The table lists 7 crystals of space group R3m that contain nitrogen with their mean nearest-neighbour distance and density, calculated with PET-OMat-S in UPET.

\begin{tabular}{lrr}
\hline
crystal & mean nearest-neighbour distance (Å) & density (g/cm³) \\
\hline
ZrHf6C4N3 & 2.28 & 12.129 \\
HfWCN & 2.21 & 14.388 \\
TiTaCN & 2.17 & 10.033 \\
TiNbCN & 2.17 & 6.525 \\
Ga2In2AsN3 & 2.11 & 6.060 \\
TiVCN & 2.09 & 5.514 \\
GaBSbN & 1.86 & 5.768 \\
\hline
\end{tabular}

Of all entries, the mean nearest-neighbour distance is largest for ZrHf6C4N3, at 2.28 Å, and smallest for GaBSbN, at 1.86 Å. A larger mean nearest-neighbour distance tends to go with a higher density, though not in every case. ZrHf6C4N3 and HfWCN run against this. ZrHf6C4N3 has the larger mean nearest-neighbour distance (2.28 Å against 2.21 Å), but its density, 12.129 g/cm³, is lower than the 14.388 g/cm³ of HfWCN.